### How crystals that contain yttrium compare in formation energy and volume per atom

The table below lists the formation energy and volume per atom of 7 crystals that contain yttrium, all calculated with SevenNet-l3i5 in SevenNet 0.13.0.

\begin{tabular}{lrr}
\hline
crystal & formation energy (eV/atom) & volume per atom (Å³) \\
\hline
YGa4InN6 (Cm) & -0.5560 & 13.30 \\
YAlNi (P-62m) & -0.6246 & 18.24 \\
Y6Al2O (Fm-3m) & -0.8719 & 24.30 \\
LaYGa2S6 (P4/mmm) & -0.9209 & 20.94 \\
Y3AlInN5 (Imm2) & -1.0634 & 13.40 \\
Y2O3 (P4\_2/mcm) & -3.2163 & 16.39 \\
Y3TaO7 (Cmmm) & -3.3521 & 13.83 \\
\hline
\end{tabular}

There is no clear trend linking formation energy and volume per atom among these crystals. No crystal in the table exceeds the volume per atom of Y6Al2O, at 24.30 Å³, and none falls below that of YGa4InN6, at 13.30 Å³.